The table lists density and Young's modulus for 12 crystals that contain phosphorus, calculated with PBEsol in VASP.

| crystal | structure | density (g/cm³) | Young's modulus (GPa) |
|---|---|---|---|
| Zr2PN | P4/mmm | 6.278 | 264.2 |
| Al2Ga2PN3 | Pm | 4.273 | 212.0 |
| Al4As2PN | Cm | 3.395 | 106.6 |
| La4PSe3 | Pm-3m | 6.318 | 105.3 |
| In3BP4 | P-43m | 4.697 | 105.0 |
| ZnCuP | half-Heusler | 6.063 | 99.0 |
| ZnPbP2 | P-4m2 | 5.904 | 84.3 |
| NaCaP | P-62m | 2.342 | 80.2 |
| AlIn3SbAsP2 | Cm | 4.876 | 75.1 |
| In3As2P | Imm2 | 5.334 | 72.9 |
| SrPH | R3m | 3.307 | 62.2 |
| GaIn3Sb3P | Pm | 5.481 | 57.7 |

Sorting the crystals by density leaves the Young's moduli without a clear trend. Zr2PN and La4PSe3 have nearly the same density (6.278 g/cm³ and 6.318 g/cm³) but clearly different Young's moduli: 264.2 GPa and 105.3 GPa. Zr2PN tops the table in Young's modulus with 264.2 GPa, while GaIn3Sb3P comes last with 57.7 GPa.